Listed below are the surface energy, mean nearest-neighbour distance and density of states near the Fermi level of 6 films with (10-11) faces that contain tin, as calculated in the unnamed code with PBEsol.

| crystal | crystal structure | film | surface energy (J/m²) | mean nearest-neighbour distance (Å) | DOS within 0.2 eV of the Fermi level (states/eV per atom) |
|---|---|---|---|---|---|
| AgSnBi(10-11) | R-3m | 11.5 Å | 0.488 | 2.848 | 0.4 |
| In3Au2Sn(10-11) | R-3m | 12.0 Å | 0.720 | 2.795 | 0.4 |
| SnSb2Te2S2(10-11) | R-3m | 10.6 Å | 0.268 | 2.703 | 0.2 |
| Ti3Sn(10-11) | P6_3/mmc | 3.4 Å | 2.017 | 2.626 | 1.6 |
| InAuSn(10-11) | R-3m | 8.0 Å | 0.673 | 2.739 | 0.3 |
| Sn4As3(10-11) | R-3m | 7.0 Å | 0.575 | 2.741 | 0.3 |

On the whole, the surface energy is higher where the density of states near the Fermi level is higher. AgSnBi(10-11) departs from this tendency: its density of states near the Fermi level is higher than that of InAuSn(10-11) (0.4 states/eV per atom against 0.3 states/eV per atom), yet its surface energy is lower (0.488 J/m² against 0.673 J/m²). The highest surface energy in the table belongs to Ti3Sn(10-11), at 2.017 J/m², while the lowest is that of SnSb2Te2S2(10-11), at 0.268 J/m².